## Table of mean nearest-neighbour distance and surface energy: films with (110) faces

The table below gives the mean nearest-neighbour distance and surface energy of 11 films with (110) faces. All values were calculated with MACE-MPA-0 in MACE 0.3.16.

| crystal | crystal structure | film | mean nearest-neighbour distance (Å) | surface energy (J/m²) |
|---|---|---|---|---|
| WSiGe(110) | Cmcm | 12.1 Å | 2.569 | 1.932 |
| NbRuSb(110) | half-Heusler | 8.7 Å | 2.619 | 1.660 |
| Co2CuAg(110) | P4mm | 7.6 Å | 2.446 | 1.452 |
| BC2N(110) | P222_1 | 5.1 Å | 1.389 | 1.413 |
| LuS(110) | rock salt | 7.5 Å | 2.690 | 0.872 |
| Sc2AlGaN4(110) | P4/mmm | 8.7 Å | 2.041 | 0.868 |
| MnAlAu2(110) | Heusler | 4.4 Å | 2.742 | 0.840 |
| AgAu(110) | P4/mmm | 8.2 Å | 2.910 | 0.830 |
| Ag5Au4(110) | I4/mmm | 12.2 Å | 2.918 | 0.755 |
| MgHf2IN3(110) | P4/mmm | 11.2 Å | 2.305 | 0.538 |
| LaLuN2(110) | P4/mmm | 9.9 Å | 2.318 | 0.437 |

Knowing the surface energy of a crystal in this table tells little about its mean nearest-neighbour distance. No crystal in the table exceeds the surface energy of WSiGe(110), which is 1.932 J/m², and none falls below that of LaLuN2(110), which is 0.437 J/m². LuS(110) and Sc2AlGaN4(110) have nearly the same surface energy (0.872 J/m² and 0.868 J/m²) but clearly different mean nearest-neighbour distance (2.690 Å and 2.041 Å).